Volume per atom, lattice parameter c and density of states near the Fermi level of crystals of space group P4/mbm that contain boron

The volume per atom, lattice parameter c and density of states near the Fermi level in this table were calculated for 10 crystals of space group P4/mbm that contain boron with r2SCAN. The calculations were run in VASP. The mean atomic mass follows from the formula, so it is not a calculated result.

| crystal | volume per atom (Å³) | c (Å) | DOS within 0.2 eV of the Fermi level (states/eV per atom) | mean atomic mass (u) |
|---|---|---|---|---|
| TaNb2B2 | 12.68 | 3.304 | 0.25 | 77.68 |
| FeRe2B2 | 9.93 | 3.436 | 0.63 | 89.98 |
| ScB2C2 | 9.11 | 3.285 | 0.18 | 18.12 |
| RuRe2B2 | 10.81 | 3.633 | 0.56 | 99.02 |
| OsRe2B2 | 10.99 | 3.686 | 0.52 | 116.85 |
| Hf3B2 | 14.49 | 3.491 | 0.89 | 111.42 |
| V3B2 | 9.80 | 3.011 | 0.33 | 34.89 |
| LuB2C2 | 9.72 | 3.453 | 0.16 | 44.12 |
| YB2C2 | 10.21 | 3.588 | 0.17 | 26.91 |
| Mo3B2 | 11.40 | 3.148 | 0.47 | 61.89 |

The volume per atom is largest for Hf3B2 and smallest for ScB2C2, with values of 14.49 Å³ and 9.11 Å³. As a rule, though with some exceptions, the crystals with the higher mean atomic masses also have the larger volumes per atom. Not every pair follows the pattern. For FeRe2B2 and Mo3B2, the mean atomic masses are 89.98 u and 61.89 u, so FeRe2B2 has the higher mean atomic mass, yet the volumes per atom are 9.93 Å³ and 11.40 Å³, and the volume per atom of FeRe2B2 is the smaller one. Among the 3 crystals that contain carbon, the volume per atom averages 9.68 Å³, while the others average 11.44 Å³.